### Distance to the site's neighbours and change in volume per atom of point defects in crystals that contain indium

The table lists distance to the site's neighbours and change in volume per atom for 9 point defects in crystals that contain indium, all calculated at the PBE level with VASP.

```
crystal    crystal structure                      defect  mean distance to neighbours (Å)  change in volume (%)
InP3                    R-3m                    8.33% As                             2.35                   1.5
Al2GaInN4                 Pm  Mg-doped, cell of 32 atoms                             2.10                   1.2
Al4InSb5                Imm2                    12.5% Ge                             2.77                   1.1
In4SbP3                P-43m  As-doped, cell of 32 atoms                             2.69                   0.7
In2S3                   R-3c   P-doped, cell of 30 atoms                             2.67                   0.6
InHg                    R-3m  Pb-doped, cell of 32 atoms                             3.26                   0.3
GaInAsP                 P3m1                      25% Hg                             2.59                  -0.7
InN              zinc blende  Mg-doped, cell of 32 atoms                             2.12                  -1.1
Ga3InAs4                 R3m  Be-doped, cell of 32 atoms                             2.33                  -2.2
```

Within this set, the change in volume per atom cannot be read off from the distance to the site's neighbours. Mean change in volume per atom: -0.6 % for the 3 crystals that contain gallium, 0.5 % for all others. With distances to the site's neighbours of 2.10 Å and 2.12 Å, Mg-doped Al2GaInN4 and Mg-doped InN are close, but their changes in volume per atom of 1.2 % and -1.1 % are not.